**Films with (100) faces: density of states near the Fermi level and net spin moment per atom**

Here, 14 films with (100) faces are listed with their density of states near the Fermi level and net spin moment per atom. Each value was computed with WC in SIESTA 5.4.2. Before these calculations, all structures were relaxed with PBEsol.

| crystal | crystal structure | film | DOS within 0.2 eV of the Fermi level (states/eV per atom) | net moment per atom (μB) |
|---|---|---|---|---|
| CoCu4(100) | C2/m | 11.0 Å | 0.8 | 0.305 |
| LaMnRuSi2(100) | I-4m2 | 8.1 Å | 0.6 | 0.539 |
| FeCoNi(100) | I4mm | 3.7 Å | 1.2 | 1.817 |
| Fe3NiP2(100) | Pmn2_1 | 5.3 Å | 0.9 | 0.885 |
| V5S2O8(100) | – | 11 Å, S at the surface | 0.4 | 0.329 |
| Mn2Fe2Co(100) | C2/m | 11.5 Å | 1.2 | 2.074 |
| VO2(100) | – | 11 Å, O at the surface | 0.4 | 0.332 |
| FeCo2Ni(100) | I-4m2 | 3.5 Å | 1.3 | 1.812 |
| Mn2As(100) | P4/nmm | 8.9 Å | 0.7 | 1.793 |
| MnGaNi2(100) | I4/mmm | 7.5 Å | 0.7 | 1.057 |
| Co2C(100) | Pnnm | 8.6 Å | 1.0 | 0.276 |
| MnFeNi(100) | I4mm | 3.6 Å | 1.2 | 2.285 |
| HfVO4(100) | P-42_1m | 4.7 Å | 0.5 | 0.167 |
| RbZrFeAs2(100) | I-4m2 | 8.4 Å | 0.5 | 0.475 |

In most cases, a larger net spin moment per atom goes with a higher density of states near the Fermi level. Comparing LaMnRuSi2(100) and Co2C(100) shows an exception. The net spin moment per atom is larger for LaMnRuSi2(100) (0.539 μB) than for Co2C(100) (0.276 μB). The density of states near the Fermi level, however, is lower for LaMnRuSi2(100) (0.6 states/eV per atom) than for Co2C(100) (1.0 states/eV per atom). Of all crystals in the table, MnFeNi(100) has the largest net spin moment per atom, at 2.285 μB. HfVO4(100) has the smallest net spin moment per atom, at 0.167 μB. Of the crystals in the table, 6 contain iron. Their mean net spin moment per atom is 1.558 μB. The mean net spin moment per atom of all others is 0.600 μB.